## Band gaps for a set of crystals that contain zinc

Below are the band gaps for 12 crystals that contain zinc, calculated with revPBE+D3(BJ) as implemented in CP2K 2026.2. The geometries used here come from an earlier relaxation with PBE. The mean atomic mass does not depend on the calculations at all, as it is fixed by the formula. Band gaps calculated with revPBE+D3(BJ) are usually smaller than the measured ones.

```
crystal,structure,mean atomic mass (u),band gap (eV)
RbZn4As3,P4/mmm,71.47,0.000
ZnCu2PbS4,I-4,65.99,0.000
Zn3CdO4,Pm,46.57,0.429
ZnCdSe2,P3m1,83.93,0.709
ZnCdSe2,R3m,83.93,0.737
Zn3Cd2Se2S3,Cm,67.51,1.241
Mg3Zn4CdSe8,P3m1,67.41,1.405
MgZnIn4O8,F-43m,48.35,1.503
Zn5Se2S3,Cm,58.10,1.605
Mg6ZnO7,R-3m,23.09,3.328
Mg5ZnO6,C2/m,23.57,3.530
Mg7ZnO8,P2/m,22.72,3.668
```

Taking only the 5 crystals that contain magnesium, the average band gap is 2.687 eV, compared with 0.674 eV for those that do not. There is a general tendency for the mean atomic mass to be lower where the band gap is larger, with some exceptions. The trend breaks for Mg3Zn4CdSe8 relative to Zn3CdO4, where a larger band gap (1.405 eV rather than 0.429 eV) comes with a mean atomic mass that is higher, namely 67.41 u rather than 46.57 u.